### Table of work function and density of states near the Fermi level for films that contain aluminium

I ran AM05 calculations in SIESTA 5.4.2 for 11 films that contain aluminium, and the table collects the resulting work function and density of states near the Fermi level. The atomic positions and cell shapes were taken from a prior PBEsol relaxation.

```
crystal	crystal structure	film	work function (eV)	DOS within 0.2 eV of the Fermi level (states/eV per atom)
Zr2AlN(10-10)	P6_3/mmc	8.4 Å	3.30	0.68
Al3Fe4(001)	–	10 Å, Al at the surface	3.44	0.76
AlWN2(11-20)	P3m1	7.4 Å	3.48	0.18
TiAl(110)	Pmmm	4.7 Å	3.74	1.28
MgAl4(001)	C2/m	6.2 Å	4.04	0.45
AlCu(10-10)	R-3m	6.3 Å	4.13	0.32
Al2Cu(110)	Pmmm	6.5 Å	4.14	0.41
Al2CuPt(001)	P2_1	4.8 Å	4.46	0.35
VAlFeCo(110)	F-43m	8.0 Å	4.46	0.82
AlNi(110)	CsCl type	8.1 Å	4.58	0.49
AlCoRh2(100)	–	8 Å, Al at the surface	4.71	1.15
```

In this table there is no clear relation between the density of states near the Fermi level and the work function.